This table covers 12 crystals of three elements. Their volume per atom and refractive index at 589 nm were calculated with r2SCAN+rVV10 using VASP 6.6.1. The mean atomic mass is not a calculated result. It follows from the chemical formula.

| crystal | structure | volume per atom (Å³) | refractive index at 589 nm | mean atomic mass (u) |
|---|---|---|---|---|
| SiC2N4 | Pn-3m | 20.90 | 1.698 | 15 |
| Mn3WO6 | R-3 | 11.66 | 2.087 | 44 |
| GeSn3O6 | R3 | 15.99 | 2.232 | 52 |
| LaFeO3 | P4mm | 11.94 | 2.659 | 49 |
| SiPb5O8 | P-1 | 15.40 | 2.698 | 85 |
| AgAuS2 | C2/m | 20.10 | 2.941 | 92 |
| Al2PN | Amm2 | 15.28 | 2.992 | 25 |
| Cd3HgS4 | Pm-3m | 20.33 | 3.208 | 83 |
| Ga2PN | Amm2 | 16.77 | 3.247 | 46 |
| CdHgS2 | P4/mmm | 20.51 | 3.384 | 94 |
| CdHg3S4 | Pm-3m | 20.68 | 3.574 | 105 |
| Lu3ScSb4 | Pm-3m | 27.18 | 3.673 | 132 |

A higher mean atomic mass goes, on the whole, with a higher refractive index at 589 nm. Compared with Al2PN, GeSn3O6 has a higher mean atomic mass, 52 u against 25 u. Even so, its refractive index at 589 nm of 2.232 is lower than that of Al2PN, 2.992. Also at odds with the tendency is SiPb5O8 relative to Ga2PN. Its mean atomic mass (85 u) is higher than that of Ga2PN (46 u), and still its refractive index at 589 nm (2.698) is lower than the value for Ga2PN (3.247). Lu3ScSb4 shows the highest refractive index at 589 nm in the table (3.673), while SiC2N4 shows the lowest (1.698). A mean refractive index at 589 nm of 3.389 holds for the 3 crystals that contain cadmium. For the remaining crystals it is 2.692.